Table of maximum atomic spin moments for crystals of space group P2/m

The table below lists the maximum atomic spin moments of 10 crystals of space group P2/m, which I calculated with PBE in GPAW 26.7.0. I did not relax the structures in this step. They had been relaxed with PBEsol beforehand. The mean atomic mass in the table is not a calculated result. It follows directly from the chemical formula.

```
crystal    max. spin moment of an atom (μB)  mean atomic mass (u)
MnFeB8                                  0.5                  19.7
ZrTi2CrN4                               1.8                  36.9
Al5CoCu3                                0.6                  42.7
FeCo3                                   2.5                  58.2
Fe4Ni5Pt                                2.7                  71.2
CoNiPd2                                 1.9                  82.6
Fe5Ni3Pt2                               2.7                  84.5
FeCoSn2                                 1.6                  88.0
CoNiPt2                                 1.9                 126.9
VBiTe4                                  1.2                 128.4
```

The 3 crystals that contain platinum have a mean maximum atomic spin moment of 2.4 μB. For the others the mean is 1.4 μB. Knowing the maximum atomic spin moment of a crystal in this set tells me little about its mean atomic mass.